## The density and volume per atom of crystals that contain hafnium

The table below lists the density and volume per atom of 18 crystals that contain hafnium, which I calculated with PBE in VASP 6.6.1. The column with the mean atomic mass needs no calculation, since the formula already fixes it.

| crystal | structure | mean atomic mass (u) | density (g/cm³) | volume per atom (Å³) |
|---|---|---|---|---|
| Hf2PdH2 | I4/mmm | 93 | 12.26 | 12.61 |
| HfTiN2 | P4/mmm | 64 | 9.82 | 10.76 |
| HfSi2 | I4/mmm | 78 | 8.04 | 16.15 |
| Hf3W2MoN6 | P3 | 90 | 12.85 | 11.67 |
| Ba2SrHf3O9 | Cmmm | 69 | 7.92 | 14.55 |
| Hf2Ti3C2N3 | I4/mmm | 57 | 8.65 | 10.88 |
| HfTi2N3 | C2/c | 53 | 8.43 | 10.38 |
| Hf2Sn2S5O3 | Cm | 67 | 5.61 | 19.81 |
| Zr4HfTa2N7 | C2/m | 72 | 10.23 | 11.63 |
| HfTiO4 | P2_12_12 | 48 | 7.02 | 11.45 |
| SrHfO2F2 | R3m | 56 | 6.87 | 13.54 |
| Zr2HfNb2O10 | R-3m | 47 | 7.23 | 10.82 |
| Ba4HfSn3O12 | Im-3m | 64 | 7.20 | 14.71 |
| Zr2HfTiO8 | C222 | 45 | 5.40 | 13.75 |
| HfPbO3 | Pbam | 87 | 10.07 | 14.31 |
| Hf4NbAlC6 | C2 | 75 | 10.48 | 11.96 |
| ZrHf2CrN4 | Pmm2 | 70 | 10.26 | 11.26 |
| HfNbSi | Pnma | 100 | 9.35 | 17.74 |

Where the density is higher, the mean atomic mass is mostly higher as well. I would point to HfTi2N3 and Hf2Sn2S5O3 as a case that goes against this. Although HfTi2N3 has the higher density (8.43 g/cm³, compared with 5.61 g/cm³), its mean atomic mass (53 u) is lower than that of Hf2Sn2S5O3 (67 u).

I find Hf2Sn2S5O3 less dense than HfTi2N3 even though its atoms are heavier. This follows entirely from the volume per atom, which is 19.81 Å³ for Hf2Sn2S5O3 and 10.38 Å³ for HfTi2N3. Another exception I want to point out is Hf4NbAlC6 against HfNbSi: Hf4NbAlC6 has the higher density (10.48 g/cm³ versus 9.35 g/cm³), but its mean atomic mass of 75 u is lower than the 100 u of HfNbSi. Why is HfNbSi the less dense one despite its heavier atoms? Its volume per atom of 17.74 Å³ exceeds the 11.96 Å³ of Hf4NbAlC6, and that outweighs the extra mass. I find the highest density for Hf3W2MoN6, at 12.85 g/cm³, and the lowest for Zr2HfTiO8, at 5.40 g/cm³. Among the 8 crystals that contain oxygen, the density averages 7.17 g/cm³. Among the others it averages 10.04 g/cm³.